The maximum zone-centre phonon frequency without LO shift, minimum optical phonon frequency and elastic constant C12 of 12 crystals that contain carbon are given in the table. All of them were obtained from calculations with PBEsol in the unnamed code.

| crystal | structure | max. phonon at Γ, no LO shift (cm⁻¹) | min. optical phonon at Γ (cm⁻¹) | C12 (GPa) |
|---|---|---|---|---|
| ZrCoBC | P4/nmm | 1006.68 | 121 | 171.6 |
| V2GaC | R3m | 722.95 | 125 | 82.9 |
| TiWC | P3m1 | 689.33 | 186 | 171.1 |
| Nb3VCN3 | P3m1 | 685.71 | 132 | 219.0 |
| Hf2Ta3C5 | R-3m | 683.67 | 88 | 149.4 |
| Ti4CN2 | I-4m2 | 676.44 | 233 | 190.8 |
| TaVC2 | R3m | 669.53 | 118 | 177.9 |
| Ti4InGeC2 | P-6m2 | 648.86 | 77 | 81.5 |
| ZrNb2CN2 | P3m1 | 632.92 | 132 | 167.9 |
| Ge3C | P3m1 | 609.74 | 64 | 65.9 |
| Zr2HfCN2 | P-3m1 | 596.49 | 115 | 133.1 |
| RuMoSiC | P3m1 | 589.70 | 101 | 158.4 |

The elastic constant C12 ranges from 65.9 GPa for Ge3C up to 219.0 GPa for Nb3VCN3. As a rough guide, the crystals whose minimum optical phonon frequency is higher are mostly also the ones whose elastic constant C12 is higher.

An example that does not fit is V2GaC, whose minimum optical phonon frequency of 125 cm⁻¹ is higher than the 101 cm⁻¹ of RuMoSiC, while its elastic constant C12, at 82.9 GPa, is lower than the 158.4 GPa of RuMoSiC. If you separate out the 4 crystals that contain nitrogen, their mean elastic constant C12 is 177.7 GPa, compared with 132.3 GPa for the rest. These calculations say nothing about whether every one of these crystals can be synthesised, and some exist only on paper.